Using GPAW 26.7.0 at the r2SCAN level, we calculated the formation energies of 16 crystals that contain hafnium. The values are listed below. Note the mean atomic mass column: it comes straight from the formula rather than from the calculations.

```
crystal         structure  formation energy (eV/atom)  mean atomic mass (u)
HfMoSi2              Pmm2                     −0.3104                    83
Hf5Se4               I4/m                     −1.0675                   134
HfTi2VSi8            C222                     −0.4717                    46
HfW2          cubic Laves                     −0.1725                   182
Zr3Hf3Al6C10         P3m1                     −0.7508                    50
HfNi4P2          P4_2/mnm                     −0.7900                    68
HfRuN                  Pm                     −0.6123                    98
Zr3Hf5Si8              Pm                     −0.9068                    87
ZrHfRu2N4            P2/m                     −0.8929                    66
HfTaN2                 C2                     −1.4434                    97
HfSi2GeO8            Immm                     −2.6422                    36
ZrHf3Al12            Amm2                     −0.4675                    59
BaSrHf2O6           I-42m                     −3.6256                    68
Sr2HfSnO6          P4/mcc                     −3.0685                    57
ZrHfPd6            P4/mmm                     −0.8509                   114
HfTaN                  Pm                     −1.1917                   124
```

The mean atomic mass and the formation energy do not appear to be related in any clear way for these crystals. For the 3 crystals that contain oxygen, the mean formation energy comes to −3.1121 eV/atom. For all other crystals it is −0.7637 eV/atom.